## A table of band gaps for crystals of two elements

For 11 crystals of two elements, the band gaps were calculated with LAK. The calculations were done in VASP 6.6.1. The table shows the results. The atomic positions and cells were relaxed with rev-vdW-DF2 beforehand. The calculations did not produce the mean atomic mass. It was worked out from the formula.

| crystal | structure | mean atomic mass (u) | band gap (eV) |
|---|---|---|---|
| PbSe | CsCl type | 143.09 | 0.00 |
| SiC | WC type | 20.05 | 0.00 |
| ReTe2 | R3m | 147.14 | 0.00 |
| NiTe2 | CdI2 type | 104.63 | 0.00 |
| MoSe2 | CdI2 type | 84.63 | 0.00 |
| ZrSe2 | CdI2 type | 83.06 | 0.64 |
| MoTe2 | R3m | 117.05 | 0.92 |
| PbSe | rock salt | 143.09 | 1.00 |
| SnS | Pnma | 75.38 | 1.16 |
| WSe2 | R3m | 113.93 | 1.20 |
| MnBr2 | CdI2 type | 71.58 | 2.80 |

I could not find a clear trend between the mean atomic mass and the band gap in this table.